Bulk modulus, density and volume per atom of crystals of space group P6/mmm

Here the bulk modulus, density and volume per atom of 7 crystals of space group P6/mmm are shown. Each value was calculated in GPAW, with PBE as the method.

```json
[
  {"crystal": "TaB2", "bulk modulus (GPa)": 304.80, "density (g/cm³)": 12.2, "volume per atom (Å³)": 9.218},
  {"crystal": "HfBe5", "bulk modulus (GPa)": 131.73, "density (g/cm³)": 6.0, "volume per atom (Å³)": 10.245},
  {"crystal": "ScBe5", "bulk modulus (GPa)": 109.37, "density (g/cm³)": 2.4, "volume per atom (Å³)": 10.446},
  {"crystal": "Ti", "bulk modulus (GPa)": 114.22, "density (g/cm³)": 4.6, "volume per atom (Å³)": 17.101},
  {"crystal": "Ag2Hg", "bulk modulus (GPa)": 73.93, "density (g/cm³)": 11.7, "volume per atom (Å³)": 19.625},
  {"crystal": "YGa2", "bulk modulus (GPa)": 72.24, "density (g/cm³)": 5.9, "volume per atom (Å³)": 21.254},
  {"crystal": "Hf", "bulk modulus (GPa)": 109.28, "density (g/cm³)": 13.3, "volume per atom (Å³)": 22.364}
]
```

As a rule, crystals with a larger volume per atom are seen to have a lower bulk modulus, although there are exceptions. An exception to this tendency is formed by Ti and ScBe5. The volume per atom of Ti is larger (17.101 Å³ against 10.446 Å³), yet its bulk modulus (114.22 GPa) is higher than that of ScBe5 (109.37 GPa). Of all crystals in the table, Hf has the largest volume per atom, 22.364 Å³, while TaB2 has the smallest volume per atom, 9.218 Å³.